# Comparison of crystals that contain nitrogen by density of states near the Fermi level and mean nearest-neighbour distance

Listed are 9 crystals that contain nitrogen together with their density of states near the Fermi level and mean nearest-neighbour distance. The numbers come from calculations with PBEsol, run in GPAW 26.7.0. The mean atomic mass is not a calculated result. It follows directly from the chemical formula.

```
crystal,structure,mean atomic mass (u),DOS within 0.2 eV of the Fermi level (states/eV per atom),mean nearest-neighbour distance (Å)
Ti3N2,R-3c,34.32,0.416,2.056
Ti2NbN3,P-3m1,38.44,0.454,2.117
TiNbN2,P3m1,42.20,0.676,1.960
TaCrN2,P4/mmm,65.24,0.428,2.110
ZrHfN2,P-3m1,74.43,0.372,2.280
HfMoCN,R3m,75.11,0.374,2.186
ZrHf3N4,P-6m2,85.34,0.258,2.257
In2SbN,R3m,91.35,0.355,2.338
TaW3CN3,P3m1,98.31,0.376,2.179
```

The density of states near the Fermi level spans a range from 0.258 states/eV per atom for ZrHf3N4 up to 0.676 states/eV per atom for TiNbN2, which mark the lowest and highest values in the set. Looking down the table, you will see that a smaller mean nearest-neighbour distance mostly comes with a higher density of states near the Fermi level, although not in every case. There are exceptions, Ti2NbN3 among them. Its density of states near the Fermi level (0.454 states/eV per atom) is higher than that of Ti3N2 (0.416 states/eV per atom), while its mean nearest-neighbour distance (2.117 Å) is larger than that of Ti3N2 (2.056 Å).